## Table of Young's modulus, Poisson's ratio and minimum optical phonon frequency for crystals that contain selenium

The following table gives Young's modulus, Poisson's ratio and minimum optical phonon frequency for 15 crystals that contain selenium, as calculated by GPAW at the r2SCAN level.

| crystal | structure | Young's modulus (GPa) | Poisson's ratio | min. optical phonon at Γ (cm⁻¹) |
|---|---|---|---|---|
| Zn3Te2Se | I-4m2 | 70 | 0.286 | 55.33 |
| MgZn3Se4 | P-4m2 | 68 | 0.314 | 55.59 |
| Zn3HgSe2S2 | P3m1 | 68 | 0.326 | 28.22 |
| NbCu3Te3Se | R3m | 58 | 0.227 | 64.36 |
| Zn2HgTe2Se | I-4m2 | 56 | 0.315 | 28.12 |
| ZnCdTeSe | Pmm2 | 53 | 0.327 | 49.15 |
| MgZnSe2 | P-6m2 | 52 | 0.345 | -118.22 |
| Mg2AlAgSe4 | I-42m | 48 | 0.351 | 45.57 |
| Cd2SeS | R3m | 44 | 0.368 | 37.35 |
| Cd3Se2S | I-4m2 | 44 | 0.368 | 39.88 |
| Cd3TeSeS | P3m1 | 42 | 0.360 | 25.27 |
| CdSe | wurtzite | 41 | 0.368 | 31.87 |
| HgCdSe2 | P-4m2 | 39 | 0.372 | 20.57 |
| InTlSe2 | I4/mcm | 37 | 0.285 | 12.03 |
| Na3BiSe4 | I-43m | 9 | 0.429 | 50.33 |

The data show a general tendency for Poisson's ratio to fall as Young's modulus rises. One exception: Young's modulus is 52 GPa for MgZnSe2 and 37 GPa for InTlSe2, while Poisson's ratio is 0.345 for MgZnSe2 and 0.285 for InTlSe2, so the Poisson's ratio of MgZnSe2 is higher despite its higher Young's modulus. The highest Young's modulus in the table is that of Zn3Te2Se (70 GPa), the lowest that of Na3BiSe4 (9 GPa). For the 6 entries that contain zinc, the mean Young's modulus is 61 GPa. It is 40 GPa for all other entries. Imaginary phonon frequencies are stored as negative values. If a structure has at least one, it is not stable in the form listed. These calculations do not show whether all of these crystals can be made. Some exist only on paper.